So far, 15 crystals of two elements have been calculated with PET-OMAD-S in UPET 0.3.1, and their Poisson's ratio, density, longitudinal speed of sound and shear modulus are listed in the table.

```
crystal   structure  Poisson's ratio  density (g/cm³)  longitudinal speed of sound (km/s)  shear modulus (GPa)
SrBr2      fluorite            0.340            4.216                                3.26                   11
LiAg      CsCl type            0.363            6.355                                3.25                   14
BaAl4          Fmmm            0.274            3.551                                4.87                   26
GaSb       wurtzite            0.266            5.579                                3.85                   26
NbAl12         Im-3            0.332            3.152                                6.61                   35
MgAg3    Cu3Au type            0.320            8.531                                4.02                   37
SnN3           R-3m            0.325            6.219                                4.93                   39
Si7Sn          Amm2            0.277            3.032                                6.65                   41
LiCu3    Cu3Au type            0.326            7.188                                4.73                   42
LiAl3    Cu3Au type            0.215            2.281                                7.12                   42
Pt3Pb    Cu3Au type            0.384           19.528                                3.57                   47
CuIr           Pmmn            0.316           16.377                                4.76                  100
ZrRh3    Cu3Au type            0.290           11.190                                5.60                  104
Pt3Ru    Cu3Au type            0.319           19.571                                4.70                  115
CuIr3         P-6m2            0.287           19.606                                5.08                  151
```

Looking across the table, density and shear modulus tend to rise together, although the trend is not strict. Against this trend, LiAg has a higher density than LiAl3 (6.355 g/cm³ and 2.281 g/cm³), but its shear modulus of 14 GPa is lower than the 42 GPa of LiAl3.